Tabulated are calculated mean nearest-neighbour distance and minimum optical phonon frequency (r2SCAN, the unnamed code) for 8 crystals of four elements.

| crystal | mean nearest-neighbour distance (Å) | min. optical phonon at Γ (cm⁻¹) |
|---|---|---|
| InNi2SbO6 (R3) | 2.02 | 155 |
| HfTi2TaN4 (I-4m2) | 2.16 | 136 |
| YScInN3 (I4mm) | 2.27 | 114 |
| CuGeAsS (R3m) | 2.28 | 66 |
| GaIn2As2N (I-4m2) | 2.34 | 59 |
| InPSe2S2 (C2) | 2.18 | 53 |
| MgBePb2As4 (I-4) | 2.43 | 53 |
| Cs2ScAgCl6 (Fm-3m) | 2.76 | 48 |

A higher minimum optical phonon frequency tends to go with a smaller mean nearest-neighbour distance. One departure: CuGeAsS exceeds InPSe2S2 in minimum optical phonon frequency (66 cm⁻¹ against 53 cm⁻¹), while its mean nearest-neighbour distance of 2.28 Å is larger than the 2.18 Å of InPSe2S2.